### Table of volume per atom and density for crystals of three elements

The table lists the volume per atom and density of 11 crystals of three elements, calculated with MACE-MPA-0 in MACE. Unlike the other columns, the mean atomic mass comes directly from the formula.

```
crystal           mean atomic mass (u)  volume per atom (Å³)  density (g/cm³)
TiNbGa2 (Pmmm)                   70.05                  16.1            7.236
Al2CuAg (P4mm)                   56.34                  15.3            6.127
InNi2Au (F-43m)                 107.29                  15.1           11.795
Mn6CuPt5 (Pmmm)                 114.05                  14.8           12.777
LaNbO4 (I4_1/a)                  49.30                  14.5            5.636
ZrTiN (Pmn2_1)                   51.03                  14.3            5.936
Ti3Be2Ga (P-3m1)                 38.56                  13.6            4.699
Na2OsO4 (P-62m)                  42.89                  12.5            5.681
Cu3RhN (Pm-3m)                   61.51                  11.5            8.849
Mg3WO6 (P2_1/c)                  35.27                  10.8            5.449
VCo3N (Pm-3m)                    48.35                  10.3            7.830
```

At 16.1 Å³, the volume per atom of TiNbGa2 is the largest in the table. That of VCo3N, 10.3 Å³, is the smallest. The mean atomic mass and the volume per atom tend to rise together. Compare Cu3RhN with LaNbO4: the mean atomic mass is 61.51 u and 49.30 u respectively, so Cu3RhN has the higher mean atomic mass, yet its volume per atom is smaller (11.5 Å³ against 14.5 Å³). Likewise, Mn6CuPt5 and TiNbGa2 do not follow the pattern. Mn6CuPt5 has the higher mean atomic mass, 114.05 u against 70.05 u. Its volume per atom, however, is smaller than the one obtained for TiNbGa2: 14.8 Å³ compared with 16.1 Å³.